# Calculated density and volume per atom for crystals that contain indium

The numbers below are calculated, not measured: density and volume per atom for 6 crystals that contain indium, obtained with PET-OMAD-S in UPET 0.3.1. Only the mean atomic mass is not a result of the calculations, since it is just the formula weight divided by the number of atoms.

| crystal | mean atomic mass (u) | density (g/cm³) | volume per atom (Å³) |
|---|---|---|---|
| YSc2In3N6 (P4mm) | 51 | 6.76 | 12.4 |
| AlGaIn2S6 (P-6m2) | 52 | 4.16 | 20.7 |
| Na3InSe2 (Pmmm) | 57 | 3.01 | 31.4 |
| Al2GaInSb2As2 (Fmm2) | 79 | 4.85 | 27.0 |
| In3Ni2Pd (Cmmm) | 95 | 8.79 | 17.9 |
| GaIn4Sb4P (Imm2) | 105 | 5.57 | 31.2 |

On the whole, volume per atom and density move in opposite directions here. Where the volume per atom is larger, the density is usually lower. Compare GaIn4Sb4P with AlGaIn2S6. Although GaIn4Sb4P has the larger volume per atom, 31.2 Å³ against 20.7 Å³, its density of 5.57 g/cm³ is higher than that of AlGaIn2S6, 4.16 g/cm³. Although GaIn4Sb4P has the larger volume per atom, it is denser than AlGaIn2S6, because the mean atomic mass of GaIn4Sb4P is 105 u compared with 52 u for AlGaIn2S6. Density is mass over volume, and here the mass wins. The largest volume per atom in the table belongs to Na3InSe2 (31.4 Å³). The smallest belongs to YSc2In3N6 (12.4 Å³).